All values of mean nearest-neighbour distance and band gap in this table come from r2SCAN calculations performed with VASP on 13 films that contain aluminium.

| crystal | crystal structure | film | mean nearest-neighbour distance (Å) | band gap (eV) |
|---|---|---|---|---|
| Li5AlO4(010) | Pmmn | 6.4 Å | 1.81 | 3.60 |
| Al3InN4(010) | Cm | 6.4 Å | 1.86 | 2.15 |
| ScAl5N6(010) | C2/m | 8.8 Å | 1.95 | 1.15 |
| Al2BAsP2(100) | Imm2 | 5.5 Å | 2.11 | 0.45 |
| AlGa3InP5(11-20) | R3m | 5.9 Å | 2.35 | 0.80 |
| AlGaAsP(11-20) | P3m1 | 7.9 Å | 2.36 | 1.98 |
| HfAlNi(10-10) | P-62m | 17.7 Å | 2.53 | 0.00 |
| ZrAlNi(10-10) | P-62m | 11.8 Å | 2.54 | 0.00 |
| Al2Ru(110) | I4/mmm | 8.9 Å | 2.55 | 0.00 |
| Ti2AlCu(001) | P2_1/m | 7.5 Å | 2.61 | 0.00 |
| Al2GaInSb4(010) | Cm | 8.8 Å | 2.68 | 0.99 |
| TiAl3(111) | Cu3Au type | 9.1 Å | 2.73 | 0.00 |
| NaAlGe(100) | P4/nmm | 12.4 Å | 2.73 | 0.18 |

Crystals with a larger band gap tend to have a smaller mean nearest-neighbour distance. Compared with HfAlNi(10-10), Al2GaInSb4(010) has a larger band gap (0.99 eV vs. 0.00 eV) and still a larger mean nearest-neighbour distance (2.68 Å vs. 2.53 Å), contrary to the trend. NaAlGe(100) and ZrAlNi(10-10) provide a further exception: with 0.18 eV, the band gap of NaAlGe(100) is larger than the 0.00 eV of ZrAlNi(10-10), while the mean nearest-neighbour distance of NaAlGe(100), at 2.73 Å, is larger than that of ZrAlNi(10-10) (2.54 Å).